Below you will find 10 crystals of space group P3m1. Their mean nearest-neighbour distance, Poisson's ratio, Young's modulus and Debye temperature were computed with LDA in GPAW.

```json
[
  {"crystal": "MgHgS2", "mean nearest-neighbour distance (Å)": 2.452, "Poisson's ratio": 0.38, "Young's modulus (GPa)": 45, "elastic Debye temperature (K)": 209},
  {"crystal": "MgHg2Te3", "mean nearest-neighbour distance (Å)": 2.769, "Poisson's ratio": 0.36, "Young's modulus (GPa)": 37, "elastic Debye temperature (K)": 147},
  {"crystal": "ZnHgSeS", "mean nearest-neighbour distance (Å)": 2.407, "Poisson's ratio": 0.35, "Young's modulus (GPa)": 58, "elastic Debye temperature (K)": 208},
  {"crystal": "ZnCdSeS", "mean nearest-neighbour distance (Å)": 2.405, "Poisson's ratio": 0.35, "Young's modulus (GPa)": 62, "elastic Debye temperature (K)": 246},
  {"crystal": "MgZnSeS", "mean nearest-neighbour distance (Å)": 2.388, "Poisson's ratio": 0.34, "Young's modulus (GPa)": 61, "elastic Debye temperature (K)": 291},
  {"crystal": "HfSiC2", "mean nearest-neighbour distance (Å)": 1.934, "Poisson's ratio": 0.34, "Young's modulus (GPa)": 173, "elastic Debye temperature (K)": 419},
  {"crystal": "GaInAs2", "mean nearest-neighbour distance (Å)": 2.485, "Poisson's ratio": 0.29, "Young's modulus (GPa)": 86, "elastic Debye temperature (K)": 277},
  {"crystal": "Al3SbP2", "mean nearest-neighbour distance (Å)": 2.397, "Poisson's ratio": 0.28, "Young's modulus (GPa)": 102, "elastic Debye temperature (K)": 411},
  {"crystal": "GaAlP2", "mean nearest-neighbour distance (Å)": 2.351, "Poisson's ratio": 0.27, "Young's modulus (GPa)": 124, "elastic Debye temperature (K)": 469},
  {"crystal": "B2PN", "mean nearest-neighbour distance (Å)": 1.677, "Poisson's ratio": 0.17, "Young's modulus (GPa)": 461, "elastic Debye temperature (K)": 1250}
]
```

On the whole, a higher Debye temperature goes with a smaller mean nearest-neighbour distance in this table. Expect some exceptions. An example that breaks the pattern: GaInAs2 (Debye temperature 277 K, mean nearest-neighbour distance 2.485 Å) and ZnHgSeS (Debye temperature 208 K, mean nearest-neighbour distance 2.407 Å). Although the Debye temperature of GaInAs2 is higher, its mean nearest-neighbour distance is larger.

The largest mean nearest-neighbour distance in the table belongs to MgHg2Te3 (2.769 Å). The smallest mean nearest-neighbour distance belongs to B2PN (1.677 Å). HfSiC2 and Al3SbP2 have nearly the same Debye temperature (419 K and 411 K), but their mean nearest-neighbour distance differs clearly: 1.934 Å against 2.397 Å.